Below you will find maximum atomic spin moment and formation energy of 11 crystals of three elements. The numbers come from PBE+U calculations run in VASP.

```
crystal              max. spin moment of an atom (μB)  formation energy (eV/atom)
Co2CuO4 (Imma)                                    2.5                       -1.19
EuInPt (Pnma)                                     6.7                       -0.80
EuMg2Cu9 (P6_3/mmc)                               6.7                       -0.12
Cs2Mn6O7 (P4_2/mnm)                               4.6                       -1.82
Ni3PF12 (Im-3m)                                   1.7                       -2.38
Eu3Ga2P4 (C2/c)                                   6.7                       -0.89
MgCr2O4 (I4_1/amd)                                2.9                       -2.63
Gd2Ga10Pt3 (P4/mbm)                               6.9                       -0.53
NaNi2F6 (P4_2nm)                                  2.3                       -2.31
TlCo2O3 (P-1)                                     2.7                       -1.10
Eu3Ir4Pb4 (I-43m)                                 6.8                       -0.17
```

In most cases a larger maximum atomic spin moment goes along with a higher formation energy. The trend breaks for Cs2Mn6O7 and TlCo2O3. With 4.6 μB against 2.7 μB, the maximum atomic spin moment of Cs2Mn6O7 is larger, while its formation energy of -1.82 eV/atom is lower than the -1.10 eV/atom of TlCo2O3. Taking the 4 crystals that contain europium as one group, their mean maximum atomic spin moment is 6.7 μB, while the rest of the table averages 3.4 μB. Gd2Ga10Pt3 comes out on top for maximum atomic spin moment with 6.9 μB, while Ni3PF12 sits at the bottom with 1.7 μB.